## Crystals that contain oxygen: density, mean nearest-neighbour distance and band gap

We calculate the density, mean nearest-neighbour distance and band gap of 7 crystals that contain oxygen. We use r2SCAN and run the calculations in VASP. The table below shows the results.

| crystal | structure | density (g/cm³) | mean nearest-neighbour distance (Å) | band gap (eV) |
|---|---|---|---|---|
| LiAlO2 | P4_12_12 | 2.6 | 1.80 | 5.544 |
| ZnIn2GeO6 | P-6m2 | 6.4 | 1.96 | 0.000 |
| Ti2NbMoO8 | C222 | 4.6 | 1.97 | 0.000 |
| LaNbO4 | C2/c | 5.9 | 1.97 | 4.263 |
| Y2TaNbO8 | P-1 | 6.1 | 2.01 | 2.840 |
| As2O3 | P4_2/mcm | 5.3 | 2.13 | 0.000 |
| YOF | P4/nmm | 5.1 | 2.32 | 5.564 |

The mean nearest-neighbour distance ranges from 1.80 Å for LiAlO2 to 2.32 Å for YOF. Compare the band gap with the mean nearest-neighbour distance. No clear trend links them in this set. Compare LiAlO2 with YOF. The band gap is almost equal (5.544 eV and 5.564 eV). The mean nearest-neighbour distance is not (1.80 Å and 2.32 Å).